Crystals that contain aluminium: mean nearest-neighbour distance and density

For 14 crystals that contain aluminium, the table reports the mean nearest-neighbour distance and density. These are calculated values: VASP 6.6.1 was used with LDA throughout. Please keep in mind that the mean atomic mass follows from the formula alone and did not come out of the calculations.

\begin{tabular}{lrrrr}
\hline
crystal & structure & mean atomic mass (u) & mean nearest-neighbour distance (Å) & density (g/cm³) \\
\hline
LiAlSi & half-Heusler & 21 & 2.5348 & 2.1 \\
AlNi2Au & F-43m & 85 & 2.5318 & 11.3 \\
AlGaBSb3 & Imm2 & 79 & 2.4771 & 5.3 \\
AlGa4As5 & I-4 & 68 & 2.4322 & 5.1 \\
MnAl4 & Im-3m & 33 & 2.3946 & 3.2 \\
HfTa3Al2C2 & P3m1 & 100 & 2.3350 & 11.6 \\
YAl5N6 & P4/mmm & 26 & 1.9634 & 4.5 \\
VAlPb2O6 & Amm2 & 59 & 1.9499 & 8.7 \\
Al5InPN5 & P3m1 & 29 & 1.9424 & 3.9 \\
AlGa5N6 & P3m1 & 38 & 1.9165 & 5.8 \\
LuYAl2O6 & P-3m1 & 41 & 1.9100 & 6.2 \\
Sc3Al3Ga5BN12 & P31m & 31 & 1.8596 & 4.7 \\
KTi2AlO6 & Amm2 & 26 & 1.8483 & 2.8 \\
AlBN2 & Pm & 16 & 1.5254 & 3.0 \\
\hline
\end{tabular}

The density and the mean atomic mass tend to go together in this table: a higher density usually comes with a higher mean atomic mass. Compare YAl5N6 with MnAl4. Although YAl5N6 has the higher density (4.5 g/cm³, against 3.2 g/cm³ for MnAl4), its mean atomic mass of 26 u is lower than the 33 u of MnAl4. MnAl4 is less dense than YAl5N6 even though its atoms are heavier. The reason is that they take up more room, with a volume per atom of 16.912 Å³ against 9.434 Å³. The highest density in the table belongs to HfTa3Al2C2, at 11.6 g/cm³. The lowest belongs to LiAlSi, at 2.1 g/cm³.